**Calculated band gap, isotopically pure lattice thermal conductivity at 300 K and maximum zone-centre phonon frequency without LO shift for crystals of three elements**

We start from a table of 7 crystals of three elements. The columns give the band gap, isotopically pure lattice thermal conductivity at 300 K and maximum zone-centre phonon frequency without LO shift, which were obtained from r2SCAN calculations run in VASP. The mean atomic mass needs no calculation of the electronic structure. The formula is enough to give it.

| crystal | mean atomic mass (u) | band gap (eV) | lattice thermal conductivity at 300 K, single isotopes (W/(m K)) | max. phonon at Γ, no LO shift (cm⁻¹) |
|---|---|---|---|---|
| K3TeF (Pm-3m) | 53 | 3.12 | 1.10 | 221.11 |
| Ga4BiAs3 (P-43m) | 89 | 0.00 | 16.09 | 243.67 |
| Sr2CaS3 (P-3m1) | 52 | 2.85 | 7.67 | 293.13 |
| KMgF3 (cubic perovskite) | 24 | 8.34 | 7.84 | 484.79 |
| NbGaO4 (I-4m2) | 38 | 2.22 | 7.68 | 679.47 |
| NbAlO4 (I-4m2) | 31 | 2.11 | 15.25 | 711.06 |
| Al2CO (R-3m) | 20 | 1.22 | 15.38 | 789.35 |

In most rows, the band gap is smaller when the isotopically pure lattice thermal conductivity at 300 K is higher. This is a tendency rather than a strict rule. Compare KMgF3 and Sr2CaS3. KMgF3 has the higher isotopically pure lattice thermal conductivity at 300 K, 7.84 W/(m K) against 7.67 W/(m K). But its band gap, 8.34 eV, is larger than the 2.85 eV of Sr2CaS3. If we sort by isotopically pure lattice thermal conductivity at 300 K, Ga4BiAs3 comes out on top with 16.09 W/(m K) and K3TeF ends up last with 1.10 W/(m K).